This table contains 18 point defects in crystals that contain sulfur. Their change in volume per atom and distance to the site's neighbours were not taken from experiment but calculated with MACE-MPA-0+D3(BJ) in MACE 0.3.16.

```
crystal     crystal structure                                                              defect  change in volume (%)  mean distance to neighbours (Å)
CsCSN                    Pnma                                           B-doped, cell of 32 atoms                  1.11                             1.31
WMo2S6                     Cm                                          Fe-doped, cell of 27 atoms                 -0.10                             2.28
WS2                  P6_3/mmc                                          Ru-doped, cell of 24 atoms                  0.63                             2.38
ZnS                       R3m                                                              20% Ga                  2.23                             2.40
GaInSeS                   R3m                                          Zn-doped, cell of 28 atoms                 -0.98                             2.41
Zn5CdSe3S3               P3m1                                                              20% Ga                  2.80                             2.48
TiS3                   P2_1/m                  4.17% Cl, +0.75% biaxial strain in the (001) plane                  1.09                             2.52
Hf2TiSe3S3               P3m1                                                            8.33% As                  0.36                             2.52
GaInS2                  P-6m2                                          Mg-doped, cell of 32 atoms                 -0.71                             2.53
Mo4Se5S3                 P3m1                                          Sc-doped, cell of 36 atoms                  1.88                             2.55
Sn4Se3S5                   Cm                                           P-doped, cell of 24 atoms                 -1.43                             2.57
Ga3InS4                  P3m1                                                              25% Cl                 -0.75                             2.62
TiSn3Se4S4               P3m1                                          Zr-doped, cell of 48 atoms                 -0.63                             2.63
Al4Se3S                  P3m1  Cd-doped, +3% biaxial strain in the (0001) plane, cell of 32 atoms                  1.18                             2.64
ZrTiSe2S2                P3m1                                                              25% As                 -1.25                             2.68
Mo2Se3S                  P3m1                 12.5% In, −0.75% biaxial strain in the (0001) plane                 -1.73                             2.69
Bi2S3                    R-3m                                                            16.7% Sb                  2.47                             2.99
Bi2Sb2Te5S                 Pm                                          Cl-doped, cell of 40 atoms                  0.92                             3.00
```

- Of all entries, Zn5CdSe3S3 with 20% Ga has the largest change in volume per atom, at 2.80 %, and Mo2Se3S with 12.5% In the smallest, at -1.73 %.
- Within this set of crystals, the distance to the site's neighbours cannot be inferred from the change in volume per atom, since no clear connection between the two is present.
- The average change in volume per atom differs between the 3 crystals that contain indium (-0.81 %) and the rest of the table (0.64 %).